A table of outward shift of the neighbours, density of states near the Fermi level and defect formation energy for point defects in crystals that contain tellurium

For 15 point defects in crystals that contain tellurium I computed the outward shift of the neighbours, density of states near the Fermi level and defect formation energy with rVV10 in the unnamed code. The table gives the results.

\begin{tabular}{lrrrrr}
\hline
crystal & crystal structure & defect & mean outward shift of neighbours (Å) & DOS within 0.4 eV of the Fermi level (states/eV per atom) & defect formation energy (eV) \\
\hline
GaGe2SbTe5 & P3m1 & Ge-on-Sb antisite, cell of 36 atoms & 0.0 & 0.39 & 0.06 \\
CuTe & Pmmn & Cu vacancy, cell of 31 atoms & -0.1 & 0.48 & 0.20 \\
SnPbTeSe2 & R3m & Pb-on-Sn antisite, cell of 35 atoms & 0.1 & 0.52 & 0.23 \\
WSnTeSeS2 & P3m1 & Te-on-Se antisite, cell of 24 atoms & 0.2 & 0.31 & 0.48 \\
Pt5Te2Se8 & P-3m1 & Se-on-Pt antisite (site 1 of 3), cell of 45 atoms & 0.2 & 0.33 & 1.38 \\
ZrTe2 & CdI2 type & Zr vacancy, cell of 26 atoms & -0.1 & 0.34 & 1.57 \\
ZrMoTe4 & P2\_1/m & Te vacancy (site 4 of 4), cell of 23 atoms & 0.1 & 0.51 & 1.94 \\
Ge3Bi2Te6 & R3m & Te vacancy (site 2 of 6), cell of 32 atoms & 0.3 & 0.35 & 1.96 \\
Mo4Te5Se3 & Pm & Mo vacancy (site 2 of 4), cell of 23 atoms & 0.1 & 0.33 & 1.99 \\
Ta2W2TeS7 & P3m1 & S vacancy (site 5 of 7), cell of 35 atoms & 0.2 & 0.34 & 2.95 \\
HfPtTe2Se2 & P3m1 & Pt vacancy, cell of 23 atoms & -0.2 & 0.48 & 2.95 \\
TaW3Te4Se4 & P3m1 & Se vacancy (site 3 of 4), cell of 35 atoms & 0.5 & 0.38 & 3.00 \\
ReMo3TeS7 & P3m1 & S vacancy (site 6 of 7), cell of 35 atoms & 0.0 & 0.26 & 3.01 \\
Hf2Te3S & C2/m & Hf-on-Te antisite (site 2 of 3), cell of 36 atoms & 0.0 & 0.38 & 3.74 \\
WMoTe4 & Pm & W-on-Te antisite (site 6 of 8), cell of 24 atoms & -0.2 & 0.36 & 3.77 \\
\hline
\end{tabular}

The W-on-Te antisite in WMoTe4 has the highest defect formation energy in the table (3.77 eV), and the Ge-on-Sb antisite in GaGe2SbTe5 has the lowest defect formation energy (0.06 eV). In this table I see no clear relation between the density of states near the Fermi level and the defect formation energy.

Each defect is neutral, and its energy assumes that atoms are exchanged with the pure elements.